Crystals of three elements: effective electron mass, effective hole mass and minimum direct gap

This table contains effective electron mass, effective hole mass and minimum direct gap of 9 crystals of three elements. The values come from LDA calculations run in FLEUR MaX-R8.1. The crystal structures were relaxed with r2SCAN+D3(BJ) beforehand.

```
crystal,structure,electron mass (mₑ),hole mass (mₑ),minimum direct gap (eV)
BiSI,Pnma,0.305,1.3,1.646
InSbS,C2/m,0.162,0.5,1.091
Al2SeS,R3m,0.458,0.5,2.201
Al2SeS,P-6m2,0.491,0.5,2.157
Al2SeS,Cm,0.456,0.5,2.095
GaInS2,P-3m1,0.154,0.3,0.852
GaInS2,R3m,0.152,0.3,0.814
ZrSeS,P3m1,0.560,0.3,1.162
In2SeS,R3m,0.100,0.2,0.446
```

Of all entries, Al2SeS (R3m) shows the largest minimum direct gap (2.201 eV) and In2SeS the smallest (0.446 eV). A larger minimum direct gap mostly goes with a larger effective electron mass in this table. The tendency does not hold for Al2SeS (R3m) compared with ZrSeS. With minimum direct gap values of 2.201 eV and 1.162 eV, their effective electron masses are 0.458 mₑ and 0.560 mₑ, so the effective electron mass of Al2SeS (R3m) is smaller.